### Band gap and volume per atom of crystals of space group I4/mmm that contain oxygen, computed values

For 13 crystals of space group I4/mmm that contain oxygen, the band gap and volume per atom given here were obtained from PBE+D3(BJ) calculations carried out with VASP. The mean atomic mass is fixed by the formula of each crystal and is therefore not a calculated quantity.

```
crystal      band gap (eV)  volume per atom (Å³)  mean atomic mass (u)
Sr3Ga2Cl2O5            1.7                  15.4                  46.1
Mg2SiO4                3.7                   9.1                  20.1
Sr2CuBr2O2             0.0                  19.5                  61.5
Cs2Na2Br2O             1.0                  36.1                  69.7
NaCuO                  1.3                  14.9                  34.2
Nb2PbSb2O9             1.2                  13.1                  55.8
LiCuO                  1.4                  11.1                  28.8
KCuO                   1.3                  19.5                  39.5
Ce2TeO2                0.0                  20.3                  88.0
Li4I2O                 4.3                  17.2                  42.5
Hf2CO2                 0.0                  15.3                  80.2
RbCuO                  1.2                  21.7                  55.0
Sr2FeBr2O2             0.0                  19.4                  60.4
```

Among the 3 crystals that contain bromine, the band gap averages 0.3 eV, whereas the others give a mean of 1.6 eV. In general, a higher mean atomic mass goes along with a smaller band gap in this set. This is not without exceptions. Li4I2O, whose mean atomic mass of 42.5 u is higher than that of LiCuO (28.8 u), has a band gap of 4.3 eV, which is larger than the 1.4 eV of LiCuO. Whether every crystal listed here can be made is not something these calculations reveal, and some are known only as computed structures.